## Reading a table of density and volume per atom for crystals that contain bromine

We calculated the density and volume per atom of 8 crystals that contain bromine with PBEsol, running the calculations in GPAW. The table gathers the results. The mean atomic mass is listed for convenience. It is taken from the formula, not from the calculations.

```
crystal             density (g/cm³)  volume per atom (Å³)  mean atomic mass (u)
Cs2IBrO6 (Cm)                  4.79                19.700                  56.9
SrCaPBr (P4/mmm)               3.63                27.321                  59.6
In3BrO4 (P4/mmm)               6.45                15.717                  61.0
Rb2InAgBr6 (Fm-3m)             4.53                32.029                  87.3
CsKSn2Br6 (P4/mmm)             3.85                38.331                  88.9
Cs4Au4I3Br9 (Amm2)             5.77                34.806                 121.0
CsPbIBr2 (P4/mmm)              4.80                43.399                 125.4
Tl2BrCl (Fd-3m)                6.55                33.206                 131.0
```

For volume per atom, the table runs from 15.717 Å³ for In3BrO4 up to 43.399 Å³ for CsPbIBr2. As a rough rule, crystals with a larger volume per atom also tend to have a higher mean atomic mass. CsKSn2Br6 and Tl2BrCl run against this tendency. CsKSn2Br6 has the larger volume per atom of the two (38.331 Å³ and 33.206 Å³), while its mean atomic mass is lower (88.9 u and 131.0 u).